Listed below are the formation energy and mean nearest-neighbour distance of 8 crystals of space group P-1. All values were calculated with MACE-MPA-0+D3(BJ) using MACE 0.3.16.

| crystal | formation energy (eV/atom) | mean nearest-neighbour distance (Å) |
|---|---|---|
| ZrHfCl8 | -2.0401 | 2.39 |
| LiBH8O7 | -1.4449 | 1.14 |
| NaBH8O7 | -1.4335 | 1.15 |
| KBH8O7 | -1.4322 | 1.17 |
| RbBH8O7 | -1.4262 | 1.19 |
| CsKTl2O2 | -1.0949 | 2.50 |
| In2SeS | -0.5538 | 2.59 |
| Sn3Se2S4 | -0.5085 | 2.60 |

The highest formation energy in the table is found for Sn3Se2S4 (-0.5085 eV/atom), the lowest for ZrHfCl8 (-2.0401 eV/atom). The formation energy mostly increases along with the mean nearest-neighbour distance. ZrHfCl8 does not follow this tendency. Compared with NaBH8O7, it has the larger mean nearest-neighbour distance (2.39 Å against 1.15 Å), but the lower formation energy (-2.0401 eV/atom against -1.4335 eV/atom). In the series LiBH8O7 -1.4449 eV/atom, NaBH8O7 -1.4335 eV/atom, KBH8O7 -1.4322 eV/atom, RbBH8O7 -1.4262 eV/atom, one element moves down its group at each step, and the formation energy rises each time.